# Computed lattice parameter a and bulk modulus for a set of crystals of space group Im-3m

This table contains 14 crystals of space group Im-3m. For each, the lattice parameter a and bulk modulus were calculated with EAM in LAMMPS.

```
crystal    a (Å)  bulk modulus (GPa)
Al12CuPt3   7.88              139.95
Ag5W3       6.44              216.78
Fe4Co3Pd    5.74              184.76
TaAg4W3     6.45              252.02
Ta5W3       6.49              229.30
Ti5W3       6.46              198.30
ZrCu4Pd3    6.11              130.37
Fe7W        5.78              205.02
Al12Cu3Pt   7.91               91.36
Ta7W        6.56              204.13
AlFe3Co4    5.72              168.61
AgMo7       6.34              216.36
Zr3Cu4Pd    6.30              128.50
Au7W        6.52              172.12
```

In the table, the lattice parameter a of Al12Cu3Pt (7.91 Å) is the largest, and that of AlFe3Co4 (5.72 Å) the smallest. The lattice parameter a and the bulk modulus appear unrelated in these data.